## Table of band gaps for crystals of space group I-42m

The table lists the band gaps of 10 crystals of space group I-42m, calculated with PBEsol in GPAW 26.7.0. The calculations start from structures relaxed earlier with PBE. Only the mean atomic mass is taken directly from the formula.

| crystal | band gap (eV) | mean atomic mass (u) |
|---|---|---|
| Si7C | 0.28 | 26.08 |
| Li2Cu2MoS4 | 0.00 | 40.57 |
| Zr3SnO8 | 3.55 | 43.36 |
| Zr2HfTiO8 | 3.38 | 44.73 |
| LaLuAl2O6 | 3.77 | 46.38 |
| AgIO4 | 0.32 | 49.79 |
| NiCu2SnS4 | 0.00 | 54.09 |
| Zr2HfTiS8 | 0.66 | 55.44 |
| ZrHf3O8 | 4.36 | 62.89 |
| Zr2HfTiSe8 | 0.25 | 86.71 |

Along the series Zr2HfTiO8 3.38 eV, Zr2HfTiS8 0.66 eV, Zr2HfTiSe8 0.25 eV, in which one element moves down its group, the band gap falls at every step. The mean atomic mass does not follow the band gap in any clear way here. Averaged over the 5 crystals that contain oxygen, the band gap is 3.08 eV, against 0.24 eV for the rest.